### Numerical results for point defects in crystals that contain niobium: density of states near the Fermi level and defect formation energy

This table contains 8 point defects in crystals that contain niobium. For each, the density of states near the Fermi level and defect formation energy were calculated with r2SCAN+D3(BJ) in GPAW.

| crystal | crystal structure | defect | DOS within 0.4 eV of the Fermi level (states/eV per atom) | defect formation energy (eV) |
|---|---|---|---|---|
| HfNbS4 | P-3m1 | Hf vacancy, cell of 23 atoms | 0.7 | 9.5 |
| NbWSe2S2 | P-6m2 | W vacancy, cell of 23 atoms | 0.6 | 4.9 |
| NbWMo2Se8 | Pmm2 | Mo vacancy (site 2 of 2), cell of 23 atoms | 0.6 | 5.7 |
| NbW2MoS8 | Pmm2 | W vacancy (site 1 of 2), cell of 23 atoms | 0.5 | 6.6 |
| NbMo3Se8 | P-6m2 | Mo vacancy (site 1 of 2), cell of 35 atoms | 0.4 | 5.8 |
| NbSnS4 | P3m1 | Sn interstitial, cell of 25 atoms | 0.3 | 0.6 |
| NbW2MoSe8 | P-6m2 | Mo-on-W antisite, cell of 36 atoms | 0.2 | −0.4 |
| TaNbPdS6 | Cm | H interstitial, cell of 28 atoms | 0.2 | 0.1 |

In most cases, a higher density of states near the Fermi level goes with a higher defect formation energy. The W vacancy in NbWSe2S2 and the Mo vacancy in NbMo3Se8 depart from this tendency. The density of states near the Fermi level of the W vacancy in NbWSe2S2 is higher (0.6 states/eV per atom against 0.4 states/eV per atom), but its defect formation energy is lower (4.9 eV against 5.8 eV).

The energies listed are for neutral defects, taking the pure elements as the source and sink of atoms.